Formation energy and band gap for a set of crystals of space group I4/m

For 19 crystals of space group I4/m, the formation energy and band gap were calculated with PBEsol in VASP and collected in the table below. The column of mean atomic mass was derived from the chemical formula alone and was not calculated.

```
crystal,formation energy (eV/atom),band gap (eV),mean atomic mass (u)
Sr2HfTaO6,-3.22,0.0,63.07
Li4BiH4,-0.19,0.0,26.75
Sr2HfSnO6,-2.94,4.1,56.84
Ta5Sb4,-0.20,0.0,154.64
HfPbO3,-2.58,2.3,86.74
Al4Cu,-0.03,0.0,34.29
Sr2MnSnO6,-2.34,0.7,44.49
Pb5TeS4,-0.48,0.2,129.18
Mo5As4,-0.32,0.0,86.60
CrNi4,-0.03,0.0,57.35
HfTi4N5,-1.94,0.0,44.00
Sc4AlN5,-1.87,0.2,27.68
Ba2CaWO6,-2.93,2.9,59.46
Al4Co,-0.17,0.0,33.37
Sr2ZrHfO6,-3.46,3.9,54.09
Ca2NbBiO6,-2.48,2.0,47.80
TiSnPb2O6,-1.95,2.3,67.70
CuWPb2Se6,-0.17,0.0,113.56
K4IrO4,-1.26,0.3,45.85
```

The formation energy was about the same for HfTi4N5 (−1.94 eV/atom) and TiSnPb2O6 (−1.95 eV/atom), while the band gap was not: 0.0 eV for HfTi4N5, 2.3 eV for TiSnPb2O6. A higher formation energy tended to go with a smaller band gap in this table. An example that did not follow was K4IrO4 against Sr2HfTaO6. The formation energy was −1.26 eV/atom for K4IrO4 and −3.22 eV/atom for Sr2HfTaO6, yet the band gap of K4IrO4 (0.3 eV) was larger than that of Sr2HfTaO6 (0.0 eV). Of the crystals in the table, 9 contain oxygen. Their mean formation energy was −2.57 eV/atom, against −0.54 eV/atom for the others.

Some of the crystals listed here exist only on paper. The calculations did not establish whether each of them can be made.